### Calculated density of states near the Fermi level and maximum atomic spin moment of films that contain nickel

Below are 14 films that contain nickel. Their density of states near the Fermi level and maximum atomic spin moment were computed at the vdW-DF-C09 level with SIESTA. The geometries used here come from an earlier relaxation with PBEsol.

| crystal | crystal structure | film | DOS within 0.2 eV of the Fermi level (states/eV per atom) | max. spin moment of an atom (μB) |
|---|---|---|---|---|
| NiCu(100) | C2/m | 12.1 Å | 1.13 | 0.34 |
| NiAu(001) | C2/m | 12.9 Å | 1.28 | 0.52 |
| NiPt(110) | P4/mmm | 7.6 Å | 1.65 | 0.73 |
| Ni3CuPd2(100) | – | 13 Å, Cu at the surface | 1.47 | 0.78 |
| Ni3AuPd2(100) | – | 13 Å, Au at the surface | 1.47 | 0.79 |
| NiPd(100) | – | 13 Å, Pd at the surface | 1.62 | 0.85 |
| Ni3Pd2Pt(100) | – | 13 Å, Pt at the surface | 1.71 | 0.87 |
| Co3Ni2Ir(10-10) | P-3m1 | 8.8 Å | 1.33 | 1.87 |
| Mn3Ni3Sn2(0001) | – | 8 Å, Ni at the surface | 0.88 | 2.59 |
| FeNi3(111) | Cu3Au type | 6.0 Å | 0.99 | 2.88 |
| Al5Fe2Ni7(110) | – | 14 Å, Fe at the surface | 0.65 | 2.95 |
| FeNi(001) | C2/m | 12.8 Å | 0.90 | 2.96 |
| Mn2NiPd(110) | P4/mmm | 8.1 Å | 0.55 | 3.92 |
| MnGaNi2(100) | I4/mmm | 5.6 Å | 0.69 | 3.93 |

The maximum atomic spin moment and the density of states near the Fermi level are roughly opposed here. A larger maximum atomic spin moment generally comes with a lower density of states near the Fermi level. An exception to the trend: Ni3Pd2Pt(100) has a larger maximum atomic spin moment than NiCu(100) (0.87 μB against 0.34 μB), but a higher density of states near the Fermi level (1.71 states/eV per atom against 1.13 states/eV per atom). Next, compare NiPd(100) with NiAu(001). This comparison also goes against the tendency. The maximum atomic spin moment is 0.85 μB for NiPd(100) and 0.52 μB for NiAu(001), so the maximum atomic spin moment of NiPd(100) is larger. The density of states near the Fermi level is 1.62 states/eV per atom for NiPd(100) and 1.28 states/eV per atom for NiAu(001). Thus the density of states near the Fermi level of NiPd(100) is higher than that of NiAu(001). The maximum atomic spin moment ranges from 0.34 μB for NiCu(100) to 3.93 μB for MnGaNi2(100). So MnGaNi2(100) has the largest value, and NiCu(100) has the smallest.